**Summary of maximum zone-centre phonon frequency without LO shift and mean nearest-neighbour distance for crystals that contain yttrium**

Listed are 17 crystals that contain yttrium with their maximum zone-centre phonon frequency without LO shift and mean nearest-neighbour distance, as calculated by PBE in the unnamed code.

\begin{tabular}{lrr}
\hline
crystal & max. phonon at Γ, no LO shift (cm⁻¹) & mean nearest-neighbour distance (Å) \\
\hline
Y2SiGeO7 (Cm) & 985.41 & 1.80 \\
LaYTa2O8 (C2) & 785.20 & 1.98 \\
LuYAl2O6 (I-42m) & 771.76 & 1.97 \\
Y2TiAlO6 (P4/mmm) & 727.74 & 2.03 \\
YAl3N4 (Cmmm) & 724.21 & 2.09 \\
YGa3N4 (Cm) & 665.49 & 2.00 \\
YSc2Ga3N6 (Cm) & 639.95 & 2.06 \\
Y2ScAlO6 (R3) & 622.64 & 2.04 \\
YAgO2 (P6\_3/mmc) & 620.94 & 2.13 \\
Y2Sc2InN5 (C2/m) & 577.60 & 2.30 \\
La2LuYO6 (Pm) & 532.07 & 2.28 \\
Y2ScInN4 (I-4m2) & 464.57 & 2.33 \\
LuYSe2F2 (R-3m) & 414.15 & 2.58 \\
Y5Si3B (P6\_3/mcm) & 387.20 & 2.82 \\
YAgSO (I-4m2) & 385.91 & 2.49 \\
YScGe (I4/mmm) & 242.88 & 2.95 \\
LaY (P3m1) & 124.74 & 3.60 \\
\hline
\end{tabular}

The largest mean nearest-neighbour distance in the table is found for LaY (3.60 Å), the smallest for Y2SiGeO7 (1.80 Å). A larger mean nearest-neighbour distance mostly goes with a lower maximum zone-centre phonon frequency without LO shift. One departure from this is found for YAl3N4 compared with Y2ScAlO6. The mean nearest-neighbour distance is larger for YAl3N4 (2.09 Å against 2.04 Å), but the maximum zone-centre phonon frequency without LO shift is higher (724.21 cm⁻¹ against 622.64 cm⁻¹).